I calculated the mean nearest-neighbour distance, band gap and formation energy of 6 crystals of space group I4mm with WC, using SIESTA 5.4.2, and the table lists the results.

```
crystal         mean nearest-neighbour distance (Å)  band gap (eV)  formation energy (eV/atom)
TaNb3In2Ge4Sb2                                2.754           0.00                      −0.151
Ni6SbSe2                                      2.426           0.00                      −0.102
Ni6SbS2                                       2.284           0.00                      −0.219
TaNbO5                                        1.907           1.17                      −2.708
HfWO5                                         1.865           1.39                      −2.693
WSnO5                                         1.861           1.75                      −1.707
```

A mean band gap of 1.44 eV for the 3 crystals that contain oxygen stands against a mean of 0.00 eV for all others. Where one crystal has a larger mean nearest-neighbour distance than another, its band gap is usually smaller.